The maximum zone-centre phonon frequency without LO shift and minimum direct gap of crystals of four elements

This table holds calculated values of the maximum zone-centre phonon frequency without LO shift and minimum direct gap for 9 crystals of four elements, obtained with r2SCAN+rVV10 in VASP 6.6.1. The column for mean atomic mass comes from the formula alone and not from the calculations.

| crystal | mean atomic mass (u) | max. phonon at Γ, no LO shift (cm⁻¹) | minimum direct gap (eV) |
|---|---|---|---|
| In4TeSe2S (P3m1) | 97 | 253.18 | 0.736 |
| GaIn3Se3S (P3m1) | 85 | 280.65 | 0.903 |
| GaIn3Se2S2 (P3m1) | 80 | 293.09 | 1.053 |
| ZrHfSe2S2 (Pm) | 82 | 310.10 | 1.081 |
| Ga3InSe3S (P3m1) | 74 | 322.85 | 1.236 |
| ZrHfSe2S2 (P-3m1) | 82 | 333.32 | 1.033 |
| Al2In2SbP3 (Pm) | 62 | 379.94 | 0.415 |
| AlGa2SbP2 (P3m1) | 58 | 431.24 | 0.158 |
| TiSnPb2O6 (P4/mmm) | 68 | 764.93 | 2.166 |

The table shows a general tendency for the maximum zone-centre phonon frequency without LO shift to decrease as the mean atomic mass increases, although not in every case. An exception is ZrHfSe2S2 (P-3m1): its mean atomic mass of 82 u is higher than that of GaIn3Se2S2 (80 u), while its maximum zone-centre phonon frequency without LO shift of 333.32 cm⁻¹ is higher than that of GaIn3Se2S2 (293.09 cm⁻¹).

The maximum zone-centre phonon frequency without LO shift is highest for TiSnPb2O6, at 764.93 cm⁻¹, and lowest for In4TeSe2S, at 253.18 cm⁻¹. Of the crystals in the table, 6 contain sulfur. Their mean maximum zone-centre phonon frequency without LO shift is 298.87 cm⁻¹, that of the others 525.37 cm⁻¹.